### Computed minimum direct gap, ionisation energy and electron affinity for films with (110) faces that contain oxygen

Below are 20 films with (110) faces that contain oxygen. The minimum direct gap, ionisation energy and electron affinity in the table come from HSE06@PBE calculations run in GPAW 26.7.0. All geometries come from an earlier relaxation with LDA.

```
crystal         crystal structure                     film  minimum direct gap (eV)  ionisation energy (eV)  electron affinity (eV)
CaO(110)                rock salt                   13.3 Å                    3.654                     4.9                     1.2
MgZnO2(110)                P4/mmm                    6.3 Å                    4.433                     5.7                     2.7
CsKO(110)            half-Heusler                    9.3 Å                    2.357                     3.4                     1.0
ZrSiO4(110)              I4_1/amd                    9.3 Å                    6.481                     9.1                     2.6
Si2N2O(110)                     –   14 Å, N at the surface                    5.477                     7.7                     2.4
SiO2(110)                  C222_1                    4.3 Å                    7.466                     9.7                     2.3
MgCd3O4(110)                    –  14 Å, Mg at the surface                    1.478                     6.2                     4.8
ZrHfO4(110)                I4_1/a                    3.5 Å                    5.642                     7.1                     1.6
NbBO4(110)               I4_1/amd                    6.5 Å                    4.963                     9.0                     4.2
Si6SbN5O3(110)                  –  14 Å, Sb at the surface                    2.503                     5.3                     4.1
GaPO4(110)                 C222_1                   14.5 Å                    6.420                     9.8                     3.6
Si6PN5O3(110)                   –   14 Å, P at the surface                    2.959                     6.4                     3.5
ZrO2(110)                I4_1/amd                    5.6 Å                    5.855                     7.9                     2.0
CdO(110)                        –  14 Å, Cd at the surface                    1.018                     6.8                     5.8
In2Si2O7(110)                C2/m                   10.3 Å                    4.578                     8.7                     4.3
Ta2O5(110)                   Cmmm                    7.3 Å                    5.415                     7.8                     3.1
Si6AsN5O3(110)                  –  14 Å, As at the surface                    2.268                     6.0                     4.4
Mg3Cd2O5(110)                   –   8 Å, Cd at the surface                    2.416                     6.5                     4.1
MgO(110)              zinc blende                    9.6 Å                    4.808                     6.9                     2.3
SrO(110)                rock salt                    5.4 Å                    2.471                     4.0                     1.6
```

There is a tendency for the minimum direct gap to be larger where the ionisation energy is higher. Compare CdO(110) with CaO(110): at 6.8 eV against 4.9 eV, the ionisation energy of CdO(110) is higher, while its minimum direct gap of 1.018 eV is smaller than the 3.654 eV of CaO(110). SiO2(110) has the largest minimum direct gap in the table at 7.466 eV, and CdO(110) the smallest minimum direct gap at 1.018 eV. A close match in ionisation energy does not mean a close minimum direct gap. CdO(110) and MgO(110) have 6.8 eV and 6.9 eV, but 1.018 eV and 4.808 eV. The mean minimum direct gap is 1.637 eV among the 3 crystals that contain cadmium and 4.574 eV among the others.